# Work function and density of states near the Fermi level across a set of films with (100) faces

The following table summarises calculated work function and density of states near the Fermi level for 9 films with (100) faces, obtained with r2SCAN in GPAW. The geometries were taken from an earlier relaxation with PBEsol.

```
crystal        crystal structure                    film  work function (eV)  DOS within 0.2 eV of the Fermi level (states/eV per atom)
Zr3Ga2(100)               P4/mbm                  14.5 Å               3.726                                                       1.11
RuWO4(100)                  Cmmm                   6.8 Å               5.805                                                       0.64
MoAs2(100)                  C2/m                   4.0 Å               4.528                                                       0.63
MoSi2(100)                     –  8 Å, Mo at the surface               4.837                                                       0.54
Nb2AsP(100)                 Imm2                  10.1 Å               4.675                                                       0.52
CoPdGe2(100)              Pmn2_1                   6.8 Å               4.555                                                       0.52
LuNi2B2C(100)             I4/mmm                   3.4 Å               4.587                                                       0.49
MoP2(100)                   C2/m                   7.4 Å               4.716                                                       0.41
TiNiSi2(100)                   –  8 Å, Ti at the surface               4.347                                                       0.40
```

Comparing the work function with the density of states near the Fermi level across the table reveals no clear trend. The two ends of the range in density of states near the Fermi level are marked by Zr3Ga2(100), with 1.11 states/eV per atom, and by TiNiSi2(100), with 0.40 states/eV per atom.